### Table of minimum direct gaps for crystals of three elements

The values in this table are minimum direct gaps for 16 crystals of three elements, calculated in ABINIT at the G0W0@PBE level. The atomic positions and cell shapes were taken from a prior PBE relaxation. The mean atomic mass column comes from the chemical formula alone, not from the calculations.

| crystal | mean atomic mass (u) | minimum direct gap (eV) |
|---|---|---|
| RbZnF3 (cubic perovskite) | 41.57 | 7.910 |
| SrHfO3 (cubic perovskite) | 62.82 | 5.849 |
| GaAlN2 (P3m1) | 31.18 | 3.858 |
| HfTiO4 (Cmmm) | 48.39 | 3.741 |
| Li2ZrN2 (P-3m1) | 26.62 | 3.200 |
| Mg3Te2Se (P3m1) | 67.85 | 3.007 |
| Y2Se2S (P-6m2) | 73.56 | 2.852 |
| MgSiN2 (P3m1) | 20.10 | 2.809 |
| RbPbBr3 (cubic perovskite) | 106.48 | 2.776 |
| PbIBr (P4/nmm) | 138.00 | 2.597 |
| ZrPtSi (half-Heusler) | 104.80 | 2.508 |
| CsPbI3 (cubic perovskite) | 144.16 | 2.167 |
| Al2SbAs (P-4m2) | 62.66 | 1.123 |
| BaMg2Bi2 (P-3m1) | 120.78 | 0.988 |
| ZrHfSe4 (P-4m2) | 97.60 | 0.853 |
| Cd3Te2Se (P3m1) | 111.90 | 0.793 |

At the top end of the minimum direct gap column sits RbZnF3 with 7.910 eV. At the bottom end sits Cd3Te2Se with 0.793 eV. Crystals with a higher mean atomic mass tend to have a smaller minimum direct gap, though this is a tendency rather than a strict rule.

SrHfO3 goes against this. Its mean atomic mass is higher than that of MgSiN2 (62.82 u against 20.10 u), yet its minimum direct gap is larger (5.849 eV against 2.809 eV). A similar mean atomic mass does not mean a similar minimum direct gap. SrHfO3 has 62.82 u and Al2SbAs has 62.66 u, yet the minimum direct gaps are 5.849 eV and 1.123 eV.